**Calculated density of states near the Fermi level, distance to the site's neighbours, change in volume per atom and substitution energy of platinum-doped crystals that contain copper**

The table lists 9 platinum-doped crystals that contain copper with their density of states near the Fermi level, distance to the site's neighbours, change in volume per atom and substitution energy, all calculated with r2SCAN in the unnamed plane-wave code.

| crystal | crystal structure | defect | DOS within 0.4 eV of the Fermi level (states/eV per atom) | mean distance to neighbours (Å) | change in volume (%) | substitution energy (eV) |
|---|---|---|---|---|---|---|
| LaCu7O12 | Im-3 | Pt-doped, cell of 40 atoms | 0.424 | 1.990 | 1.8 | -0.536 |
| LaCu2Si2 | I4/mmm | Pt-doped, cell of 25 atoms | 0.291 | 2.442 | 0.8 | -1.325 |
| LuCu5 | F-43m | Pt-doped, cell of 24 atoms | 0.444 | 2.528 | 1.6 | -1.278 |
| Al4CuIr | R-3m | Pt-doped, cell of 24 atoms | 0.351 | 2.552 | 0.3 | -0.529 |
| Al4CuRu | P4/nmm | Pt-doped, cell of 24 atoms | 0.388 | 2.556 | 0.6 | -1.828 |
| CuSn | NiAs type | Pt-doped, cell of 32 atoms | 0.299 | 2.692 | 0.6 | -1.313 |
| CuAu | P4/mmm | Pt-doped, cell of 32 atoms | 0.262 | 2.718 | -0.5 | -0.346 |
| Hf2Cu | I4/mmm | Pt-doped, −0.8% biaxial strain in the (001) plane, cell of 27 atoms | 0.505 | 2.927 | 0.4 | -2.000 |
| LaInCu2 | Heusler | Pt-doped, cell of 32 atoms | 0.438 | 2.985 | 0.6 | -1.014 |

The change in volume per atom is largest for Pt-doped LaCu7O12 (1.8 %) and smallest for Pt-doped CuAu (-0.5 %). Crystals with a larger change in volume per atom mostly have a smaller distance to the site's neighbours, though not in every case. This does not hold for Pt-doped LaInCu2 against Pt-doped Al4CuIr. With 0.6 % its change in volume per atom is larger than the 0.3 % of Pt-doped Al4CuIr, but its distance to the site's neighbours is larger: 2.985 Å compared with 2.552 Å.